Ionisation energy, electron affinity and minimum direct gap of films that contain bromine

For 13 films that contain bromine, the table gives the ionisation energy, electron affinity and minimum direct gap as obtained from PBE0@PBE calculations carried out with GPAW. The atomic positions and cell shapes had already been relaxed with r2SCAN before the present calculations.

| crystal | crystal structure | film | ionisation energy (eV) | electron affinity (eV) | minimum direct gap (eV) |
|---|---|---|---|---|---|
| PbSbS2Br(100) | C2/m | 6.8 Å | 6.08 | 4.22 | 2.087 |
| K2HBrO(100) | P2_1/m | 19.0 Å | 6.23 | 0.53 | 5.705 |
| Mg4PBr5(10-10) | P-62m | 13.6 Å | 6.60 | 2.67 | 4.127 |
| SrBrF(100) | P4/nmm | 6.3 Å | 6.68 | 1.16 | 5.514 |
| RbBr(110) | rock salt | 14.9 Å | 6.74 | 1.11 | 5.622 |
| H4BrN(110) | P-43m | 11.2 Å | 6.85 | 1.17 | 5.681 |
| CsCdBr3(10-10) | P6_3/mmc | 13.2 Å | 6.96 | 2.02 | 4.946 |
| CsCaBr3(10-10) | P6_3/mmc | 13.4 Å | 7.34 | 0.76 | 6.577 |
| Cs2SnBr6(111) | Fm-3m | 12.5 Å | 7.52 | 4.05 | 3.467 |
| Rb2SnBr6(111) | Fm-3m | 6.1 Å | 7.63 | 4.02 | 3.614 |
| BaBr2(001) | Pnma | 9.9 Å | 7.80 | 1.37 | 6.485 |
| Na3BrCl2(110) | I4/mmm | 11.4 Å | 7.84 | 1.18 | 6.700 |
| RbBrO3(11-20) | R3m | 9.2 Å | 8.12 | 1.54 | 6.581 |

The minimum direct gap and the electron affinity run roughly against each other: a larger minimum direct gap usually comes with a smaller electron affinity. The trend does not hold for RbBrO3(11-20) and RbBr(110). With 6.581 eV, RbBrO3(11-20) has the larger minimum direct gap (against 5.622 eV for RbBr(110)), but its electron affinity is larger: 1.54 eV against 1.11 eV.